Calculated defect formation energy and gap between filled and empty levels for point defects in crystals that contain sulfur

The table below gives the defect formation energy and gap between filled and empty levels of 10 point defects in crystals that contain sulfur, as calculated with rev-vdW-DF2 in VASP.

| crystal | crystal structure | defect | defect formation energy (eV) | gap between filled and empty levels (eV) |
|---|---|---|---|---|
| ZnIn2S4 | R3m | In-on-Zn antisite, cell of 28 atoms | 0.210 | 0.000 |
| Mo2Te3S | P3m1 | Te vacancy (site 2 of 3), cell of 23 atoms | 2.480 | 0.164 |
| WMoS4 | Pmma | Cu interstitial, cell of 25 atoms | 1.558 | 0.000 |
| BiSCl | Pnma | Bi interstitial, cell of 25 atoms | 2.248 | 0.000 |
| Mo2Se3S | P3m1 | Se-on-S antisite, cell of 24 atoms | 0.483 | 0.748 |
| TiSnSeS3 | P3m1 | Ti vacancy (next to 3 S and 3 Se), cell of 35 atoms | 5.146 | 0.056 |
| Mo4Te5S3 | P3m1 | H interstitial, cell of 37 atoms | 0.422 | 0.000 |
| W2Mo2SeS7 | P3m1 | W vacancy (next to 3 S and 3 Se), cell of 35 atoms | 5.097 | 0.000 |
| Ni2SbPS6 | P31m | Ni vacancy, cell of 29 atoms | 1.608 | 0.000 |
| CdPbSeS | R3m | Se vacancy, cell of 27 atoms | 2.185 | 0.134 |

The defect formation energy is highest for the Ti vacancy in TiSnSeS3 (5.146 eV) and lowest for the In-on-Zn antisite in ZnIn2S4 (0.210 eV). No clear relation between the gap between filled and empty levels and the defect formation energy can be seen in this table. The mean defect formation energy is 3.228 eV among the 4 crystals that contain selenium and 1.421 eV among the others.

The energies listed are for neutral defects, where atoms are exchanged with the pure elements.